**Data set on crystals of four elements: electronic permittivity, Young's modulus and Poisson's ratio**

The table below lists the electronic permittivity, Young's modulus and Poisson's ratio of 10 crystals of four elements, as calculated with PBE+D3(BJ) in VASP.

```
crystal,electronic relative permittivity,Young's modulus (GPa),Poisson's ratio
MgAl2Se2S2 (R-3m),5.431,52.87,0.2720
Bi4BrCl3O4 (I4mm),6.295,73.73,0.2588
Sb2S2IBr (Pmn2_1),9.908,33.03,0.2567
AlB3PN3 (Pmm2),6.715,153.45,0.2531
AlB2PN2 (Cm),5.905,124.73,0.2421
Bi4Br3ClO4 (I4mm),6.580,66.04,0.2391
Sb2AsPO8 (Pm),4.129,60.91,0.2340
MgZnH4O4 (P2/m),2.994,93.63,0.2333
WMoSe3S (Cm),13.580,103.43,0.2043
Al2Se2BrCl (Pmm2),5.620,56.80,0.1845
```

When the electronic permittivity is compared with the Young's modulus across the table, no systematic trend emerges.